The density of states near the Fermi level, maximum atomic spin moment and density of 10 crystals of two elements follow, all computed in VASP with PBE. Calculations with PBE usually overestimate volumes slightly. The densities are then slightly too low.

| crystal | structure | DOS within 0.2 eV of the Fermi level (states/eV per atom) | max. spin moment of an atom (μB) | density (g/cm³) |
|---|---|---|---|---|
| Fe2Pt | CdI2 type | 1.014 | 2.79 | 12.488 |
| Ni5Pt | Pmmm | 1.637 | 0.69 | 11.455 |
| CoRu | P2/m | 1.478 | 1.13 | 10.841 |
| FeRu | Cmmm | 1.298 | 2.64 | 9.863 |
| Co3Mo | P-6m2 | 1.091 | 1.68 | 9.268 |
| MnFe5 | P-3m1 | 1.480 | 1.21 | 8.715 |
| Fe7Pd | Cmmm | 0.920 | 2.70 | 8.489 |
| FeNi | P4mm | 0.758 | 2.65 | 8.411 |
| CrAs | NiAs type | 0.596 | 2.54 | 6.496 |
| VO2 | rutile | 0.513 | 1.05 | 4.603 |

The density of states near the Fermi level ranges from 0.513 states/eV per atom for VO2 to 1.637 states/eV per atom for Ni5Pt. A higher density of states near the Fermi level mostly goes with a higher density. Compare MnFe5 with Fe2Pt: the density of states near the Fermi level of MnFe5 is higher at 1.480 states/eV per atom (against 1.014 states/eV per atom), but its density of 8.715 g/cm³ is lower than the 12.488 g/cm³ of Fe2Pt.